We calculated the band gap and maximum zone-centre phonon frequency without LO shift of 8 crystals that contain lanthanum with PBEsol in VASP 6.6.1. The table gives the values. Unlike the other columns, the mean atomic mass did not come from the calculations. It followed directly from the formula.

```
crystal            band gap (eV)  max. phonon at Γ, no LO shift (cm⁻¹)  mean atomic mass (u)
La3YN (Pm-3m)                0.0                                 232.9                103.93
LaSi2 (P4_132)               0.0                                 430.8                 65.03
La3ScC (Pm-3m)               0.0                                 143.6                 94.74
LaCe2O3 (P-3m1)              0.0                                 387.1                 77.86
LaAl6 (Pm-3m)                0.0                                 587.0                 42.97
LaAlTe3 (I-4m2)              0.0                                 297.7                109.74
NaLaMoO5 (P4/nmm)            3.0                                 874.3                 42.23
LaNbS4 (C2/c)                0.3                                 416.3                 60.01
```

A higher maximum zone-centre phonon frequency without LO shift tended to go with a lower mean atomic mass in this set. LaAlTe3 did not follow this tendency. Its maximum zone-centre phonon frequency without LO shift was higher than that of La3ScC (297.7 cm⁻¹ against 143.6 cm⁻¹), yet its mean atomic mass was higher, at 109.74 u against 94.74 u. The highest maximum zone-centre phonon frequency without LO shift in the table was found for NaLaMoO5 (874.3 cm⁻¹), the lowest maximum zone-centre phonon frequency without LO shift for La3ScC (143.6 cm⁻¹).